We calculated the band gap, electron affinity and ionisation energy of 15 films with (11-20) faces that contain sulfur with LDA as implemented in SIESTA 5.4.2, and the values are collected in the table. The geometries used here were taken from earlier relaxations with PBE.

| crystal | crystal structure | film | band gap (eV) | electron affinity (eV) | ionisation energy (eV) |
|---|---|---|---|---|---|
| MgZn4S5(11-20) | R3m | 3.9 Å | 3.16 | 3.10 | 6.3 |
| LiNbS3(11-20) | R3c | 6.3 Å | 1.04 | 5.16 | 6.2 |
| Mg3Se2S(11-20) | P3m1 | 8.3 Å | 2.78 | 3.60 | 6.4 |
| Zn3Se2S(11-20) | P3m1 | 4.0 Å | 2.84 | 3.44 | 6.3 |
| Zn2SeS(11-20) | – | 8 Å, S at the surface | 2.28 | 4.03 | 6.3 |
| Zn3Cd2SeS4(11-20) | R3m | 8.0 Å | 2.06 | 4.27 | 6.3 |
| Pb2SeS(11-20) | R-3m | 4.3 Å | 1.60 | 3.34 | 4.9 |
| ZnHg2SeS2(11-20) | P3m1 | 8.3 Å | 1.18 | 4.78 | 6.0 |
| NaS(11-20) | P6_3/mmc | 4.5 Å | 1.70 | 2.09 | 3.8 |
| Y4CdAs4S(11-20) | R3m | 6.8 Å | 0.71 | 3.42 | 4.1 |
| Y2Al2SO5(11-20) | – | 11 Å, S at the surface | 3.02 | 4.35 | 7.4 |
| CdHgS2(11-20) | P3m1 | 4.2 Å | 2.09 | 4.07 | 6.2 |
| AlInS3(11-20) | R3c | 9.5 Å | 1.20 | 5.02 | 6.2 |
| Cd2SeS(11-20) | P3m1 | 6.4 Å | 1.90 | 4.30 | 6.2 |
| SnPbSeS(11-20) | R3m | 10.7 Å | 0.59 | 4.01 | 4.6 |

When the crystals were compared pairwise, the one with the larger band gap usually also had the higher ionisation energy. An exception was NaS(11-20), whose band gap of 1.70 eV exceeded the 1.04 eV of LiNbS3(11-20), while its ionisation energy of 3.8 eV was lower than the 6.2 eV of LiNbS3(11-20). The ionisation energy ranged from 3.8 eV for NaS(11-20) to 7.4 eV for Y2Al2SO5(11-20).